### Films that contain copper: work function and density of states near the Fermi level

Listed here are 8 films that contain copper together with their work function and density of states near the Fermi level. The values were computed with LDA in VASP.

```
crystal	crystal structure	film	work function (eV)	DOS within 0.2 eV of the Fermi level (states/eV per atom)
Be3Cu(001)	C2/m	6.4 Å	4.38	0.15
Ca2CuCl2O2(100)	I4/mmm	3.8 Å	5.66	0.20
ZnCu3(11-20)	R-3m	3.8 Å	4.37	0.32
Cu3PtSn2(10-10)	–	11 Å, Pt at the surface	4.37	0.36
CuAuSn2(010)	Pnnm	7.2 Å	4.54	0.52
CuSe2(001)	Pa-3	9.0 Å	5.27	0.65
Ti2CoCu(010)	P2_1/m	6.0 Å	3.73	0.87
Co3Cu2(001)	Immm	12.1 Å	4.58	1.26
```

The work function does not follow the density of states near the Fermi level in any evident way here. The highest density of states near the Fermi level in the table is that of Co3Cu2(001), at 1.26 states/eV per atom, and the lowest is that of Be3Cu(001), at 0.15 states/eV per atom.